**Volumes per atom for a set of crystals of four elements**

For 13 crystals of four elements we tabulate the volumes per atom. These are computed results, obtained with LDA using VASP 6.6.1. The mean atomic mass in the table is not a calculated result. It follows directly from the chemical formula.

| crystal | mean atomic mass (u) | volume per atom (Å³) |
|---|---|---|
| GaInAg2Te4 (Ama2) | 113.84 | 30.73 |
| In2CuIrSn2 (R-3m) | 120.47 | 20.81 |
| TaWSe2S2 (P-6m2) | 97.81 | 19.00 |
| Ti4TaAl9Mo2 (Pmmm) | 50.45 | 15.13 |
| Ti2TaPd3Ge3 (Amm2) | 90.43 | 15.00 |
| NiPtRuSi6 (P3m1) | 58.15 | 14.43 |
| Ba2ZrPdO6 (Fm-3m) | 56.83 | 13.13 |
| Al5InPN5 (P3m1) | 29.23 | 12.32 |
| La2TiGaO6 (P4/mmm) | 49.14 | 11.49 |
| Hf3Nb3CrN7 (Cm) | 68.87 | 10.50 |
| Li2TaSbN4 (C2/m) | 46.58 | 10.46 |
| Al2GaInO6 (P-3m1) | 33.45 | 10.01 |
| ZrTiMo2N4 (Pmm2) | 48.38 | 9.97 |

The mean atomic mass and the volume per atom tend to rise together: a higher mean atomic mass mostly goes with a larger volume per atom. One case running against this is Hf3Nb3CrN7, whose mean atomic mass (68.87 u) exceeds that of Ti4TaAl9Mo2 (50.45 u) while its volume per atom (10.50 Å³) is smaller than that of Ti4TaAl9Mo2 (15.13 Å³). Of the crystals listed, GaInAg2Te4 has the largest volume per atom (30.73 Å³) and ZrTiMo2N4 the smallest (9.97 Å³). The mean volume per atom is 10.81 Å³ among the 4 crystals that contain nitrogen and 16.64 Å³ among those that do not.